Calculated outward shift of the neighbours, defect formation energy, maximum shift of a host atom and gap between filled and empty levels (method PBEsol, code unnamed) are tabulated for 7 point defects in crystals that contain nitrogen.

| crystal | crystal structure | defect | mean outward shift of neighbours (Å) | defect formation energy (eV) | max. shift of a host atom (Å) | gap between filled and empty levels (eV) |
|---|---|---|---|---|---|---|
| PdN2O6 | – | N vacancy, sheet, cell of 35 atoms | −0.37 | 2.1 | 1.23 | 0.788 |
| TaNbAl2N4O2 | P1 | N vacancy (site 1 of 4), cell of 29 atoms | −0.10 | 4.3 | 0.20 | 0.200 |
| AlBN2 | Pmc2_1 | N vacancy (next to 2 Al and 2 B), cell of 63 atoms | 0.01 | 4.6 | 0.27 | 0.303 |
| LiH2N | I-4 | H vacancy (site 1 of 2), cell of 63 atoms | 0.03 | 2.6 | 0.48 | 0.552 |
| ZnH4SeN2 | P2_1 | Zn-on-Se antisite, cell of 32 atoms | 0.04 | 4.3 | 0.22 | 0.000 |
| Sc4InN5 | R-3m | N vacancy (site 3 of 3), cell of 29 atoms | 0.09 | 3.7 | 0.10 | 0.000 |
| Sc3Ga2InN6 | Cm | Ga vacancy (site 2 of 2), cell of 23 atoms | 0.14 | 5.9 | 0.19 | 0.000 |

Where the gap between filled and empty levels is larger, the maximum shift of a host atom is usually larger too. The N vacancy in TaNbAl2N4O2 has a larger gap between filled and empty levels than the Zn-on-Se antisite in ZnH4SeN2, 0.200 eV against 0.000 eV, but a smaller maximum shift of a host atom, 0.20 Å against 0.22 Å. This runs against the trend.